Effective hole mass, effective electron mass and density across crystals that contain germanium

This entry records effective hole mass, effective electron mass and density for 10 crystals that contain germanium. None of the values are measured: each comes from a PBE calculation in VASP.

| crystal | structure | hole mass (mₑ) | electron mass (mₑ) | density (g/cm³) |
|---|---|---|---|---|
| Zr2Pt2SiGe | R3m | 0.4 | 1.16 | 9.54 |
| HfGeO4 | Cmmm | 1.7 | 0.33 | 7.74 |
| GeSnN2 | Ima2 | 0.6 | 0.28 | 6.34 |
| Si4GePbN8 | R3m | 1.0 | 0.33 | 6.03 |
| GeTeO4 | Cmmm | 0.6 | 0.86 | 5.96 |
| Li2GeTeO6 | R3 | 2.1 | 0.55 | 5.26 |
| Mg2SiGeN4 | P2_1 | 1.6 | 0.30 | 3.73 |
| GeO2 | P4_12_12 | 2.9 | 0.47 | 3.67 |
| Si7Ge | Amm2 | 0.2 | 0.31 | 2.69 |
| SiGe3O8 | P3m1 | 2.1 | 0.38 | 2.56 |

The effective electron mass is largest for Zr2Pt2SiGe (1.16 mₑ) and smallest for GeSnN2 (0.28 mₑ). As far as this table goes, knowing the density of a crystal tells one little about its effective electron mass. Nearly matching density values, 6.03 g/cm³ for Si4GePbN8 and 5.96 g/cm³ for GeTeO4, sit alongside a clear difference in effective electron mass, 0.33 mₑ against 0.86 mₑ.